This table brings together 18 crystals that contain silver and reports their mean nearest-neighbour distance, density and density of states near the Fermi level, which we compute with PBEsol in SIESTA. Unlike the other columns, the mean atomic mass needs no calculation, since the formula fixes it.

| crystal | mean atomic mass (u) | mean nearest-neighbour distance (Å) | density (g/cm³) | DOS within 0.2 eV of the Fermi level (states/eV per atom) |
|---|---|---|---|---|
| AgAu5 (R32) | 182.12 | 2.88 | 17.6 | 0.299 |
| AgAu3Sn4 (R3) | 146.70 | 2.84 | 11.4 | 0.434 |
| In2AgAu2 (P-3m1) | 146.29 | 2.79 | 11.7 | 0.257 |
| Nb3AgPtW3 (Pmmm) | 141.65 | 2.76 | 14.3 | 0.976 |
| Ag4Au (Ccce) | 125.69 | 2.70 | 11.1 | 0.244 |
| Ag2AuGe (F-43m) | 121.34 | 2.81 | 11.8 | 0.192 |
| CdAg (Fd-3m) | 110.14 | 2.88 | 10.0 | 0.249 |
| CuAg7 (Fm-3m) | 102.33 | 2.83 | 10.6 | 0.280 |
| InAgTeS (R3m) | 95.59 | 2.78 | 6.9 | 0.377 |
| Ag2Br3 (R-3c) | 91.09 | 2.74 | 5.9 | 1.075 |
| Zr4CoAg (I422) | 88.62 | 2.75 | 7.7 | 1.241 |
| AgAuO2 (Cmcm) | 84.21 | 2.13 | 9.7 | 0.191 |
| Cu3Ag (Cmmm) | 74.63 | 2.61 | 9.7 | 0.290 |
| Li3Ag5 (P3m1) | 70.02 | 2.77 | 7.1 | 0.319 |
| AgWO3 (cubic perovskite) | 67.94 | 2.11 | 9.6 | 0.219 |
| AgPbBO4 (I-4) | 55.70 | 1.69 | 6.6 | 0.301 |
| AgSnF6 (P-1) | 42.57 | 2.02 | 5.1 | 0.735 |
| Li2AlAg (F-43m) | 37.18 | 2.70 | 4.1 | 0.319 |

The mean nearest-neighbour distance and the mean atomic mass mostly rise together in this table. One exception involves Li3Ag5 and Ag4Au. Although Li3Ag5 has the larger mean nearest-neighbour distance, with 2.77 Å against 2.70 Å, its mean atomic mass of 70.02 u is lower than that of Ag4Au, 125.69 u. A further exception involves CdAg and In2AgAu2. The mean nearest-neighbour distance of CdAg is larger than that of In2AgAu2 (2.88 Å versus 2.79 Å), but the mean atomic mass of CdAg, at 110.14 u, is lower than the 146.29 u of In2AgAu2.